# Calculated maximum gap near the Fermi level, change in volume per atom and distance to the site's neighbours across point defects in crystals that contain aluminium

The table lists the maximum gap near the Fermi level, change in volume per atom and distance to the site's neighbours of 10 point defects in crystals that contain aluminium, which we calculate with r2SCAN in the unnamed code.

```
crystal     crystal structure                      defect  max. gap near the Fermi level (eV)  change in volume (%)  mean distance to neighbours (Å)
Al6InSb7                  R3m                    14.3% Si                                0.91                -3.249                            2.544
LaAlO3                   R-3c                       25% P                                2.85                10.178                            2.136
Sr3Al2O6               I4/mmm   S-doped, cell of 44 atoms                                2.00                 3.750                            2.216
AlGa2In3P6                 Cm   N-doped, cell of 36 atoms                                1.11                -2.821                            2.174
InAlN2                     Cm   C-doped, cell of 32 atoms                                1.03                 0.805                            2.081
CaAl2O4                P2_1/m  Sr-doped, cell of 28 atoms                                5.58                 1.960                            2.493
AlN                  wurtzite  Na-doped, cell of 48 atoms                                3.79                 1.884                            2.196
Al2SbAs                    Cm                    4.17% Ge                                0.76                 0.270                            2.644
Al2O3                    C2/m  Cd-doped, cell of 40 atoms                                4.87                 3.158                            2.056
Al3In4Sb7                  Cm  Bi-doped, cell of 42 atoms                                0.67                 0.396                            2.868
```

A larger maximum gap near the Fermi level tends to go with a larger change in volume per atom in this set. One exception involves Sr-doped CaAl2O4 and LaAlO3 with 25% P. The maximum gap near the Fermi level of Sr-doped CaAl2O4 is larger (5.58 eV against 2.85 eV), but its change in volume per atom is smaller (1.960 % against 10.178 %).

The mean change in volume per atom reaches 4.761 % among the 4 crystals that contain oxygen and -0.453 % among the rest. Of all entries, LaAlO3 with 25% P has the largest change in volume per atom, at 10.178 %, and Al6InSb7 with 14.3% Si has the smallest, at -3.249 %.